The density, band gap and lattice parameter a of crystals with the cubic perovskite structure that contain fluorine

For 6 crystals with the cubic perovskite structure that contain fluorine, the density, band gap and lattice parameter a were calculated with PBE+D4 in CP2K 2026.2, and the results are collected in the following table. Compared with measurement, band gaps from PBE+D4 are usually too small.

| crystal | density (g/cm³) | band gap (eV) | a (Å) |
|---|---|---|---|
| KMgF3 | 2.98 | 6.9 | 4.060 |
| CsCaF3 | 3.97 | 6.9 | 4.581 |
| CsSrF3 | 4.08 | 6.2 | 4.832 |
| BaLiF3 | 5.13 | 6.6 | 4.023 |
| CsCdF3 | 5.34 | 3.3 | 4.548 |
| CsHgF3 | 6.40 | 0.6 | 4.663 |

A tendency is seen for the density to decrease as the band gap increases: crystals with a larger band gap mostly show a lower density. Comparison of BaLiF3 with CsSrF3 shows a departure from this pattern. The band gap of BaLiF3 is larger (6.6 eV compared with 6.2 eV), whereas its density is higher (5.13 g/cm³ compared with 4.08 g/cm³).